Density and volume per atom of crystals of 5 elements

This table covers 18 crystals of 5 elements. It gives their density and volume per atom, calculated with PET-MAD-S 1.6. The program was UPET 0.3.1. The mean atomic mass is not a calculated result. It follows from the formula.

```
crystal         structure  mean atomic mass (u)  density (g/cm³)  volume per atom (Å³)
CsRbNaScF6       P4_2/mmc                    40            4.051                  16.4
Cs2InAgClF5          I4mm                    62            4.950                  20.8
CsK3Ag2BiSb            Pm                   100            4.452                  37.1
In2Cu2Te2SeS           P1                    90            5.705                  26.3
Si3GeSnPbN8            Pm                    42            5.583                  12.6
Al2GaInSbAs3         P2_1                    73            4.728                  25.7
Ta4Nb4SiCN4          C222                    85           10.802                  13.1
Zr3HfNbC3N2          Imm2                    61            8.235                  12.3
ZrHfSi2Ge4O16        C2/m                    36            6.204                   9.7
GaIn5Sb3As2P           Pm                    99            5.476                  30.1
Al5Ga2InSb2As6         Pm                    68            4.482                  25.1
Ti2ZnCdSe2C2         Pmm2                    57            5.113                  18.5
CsPbIBrCl            Pmmm                   116            4.505                  42.9
Au4Pb2SbAs2P           Cm                   150            9.857                  25.4
CsRbAgBiF6          F-43m                    65            5.346                  20.2
Sc2AlGaIn2N6           Pm                    42            6.367                  10.9
Ga2In2SbAs2P           Pm                    84            5.313                  26.2
LaNbAlPbO6          F-43m                    56            7.749                  12.0
```

CsPbIBrCl has the largest volume per atom in the table, 42.9 Å³. ZrHfSi2Ge4O16 has the smallest volume per atom, 9.7 Å³. The mean atomic mass and the volume per atom tend to rise together. A higher mean atomic mass usually comes with a larger volume per atom. An exception: Ta4Nb4SiCN4 has a higher mean atomic mass than Cs2InAgClF5 (85 u against 62 u). Its volume per atom is smaller all the same (13.1 Å³ against 20.8 Å³).